# Values of band gaps in crystals that contain boron

The table covers 8 crystals that contain boron. Their band gaps were obtained from calculations with r2SCAN in Quantum ESPRESSO 7.5. The structures used here come from an earlier relaxation with PBE. No calculation is involved in the mean atomic mass. It is fixed by the formula.

\begin{tabular}{lrrr}
\hline
crystal & structure & band gap (eV) & mean atomic mass (u) \\
\hline
ZrHfIr6B & P4mm & 0.00 & 159.32 \\
AuBS2 & I-42d & 1.50 & 67.97 \\
FeB & Cmcm & 0.00 & 33.33 \\
LaB6 & Pm-3m & 0.00 & 29.11 \\
BaB6 & Pm-3m & 0.00 & 28.88 \\
AlBPN & P3m1 & 1.56 & 20.69 \\
AlB2N3 & Cmc2\_1 & 4.72 & 15.10 \\
BN & zinc blende & 4.97 & 12.41 \\
\hline
\end{tabular}

- Where the band gap is larger, the mean atomic mass is usually lower.
- Compare AuBS2 and BaB6: band gap 1.50 eV and 0.00 eV, mean atomic mass 67.97 u and 28.88 u. Despite the larger band gap, AuBS2 has the higher mean atomic mass.
- Averaged over the 3 crystals that contain nitrogen, the band gap is 3.75 eV, against 0.30 eV for the rest.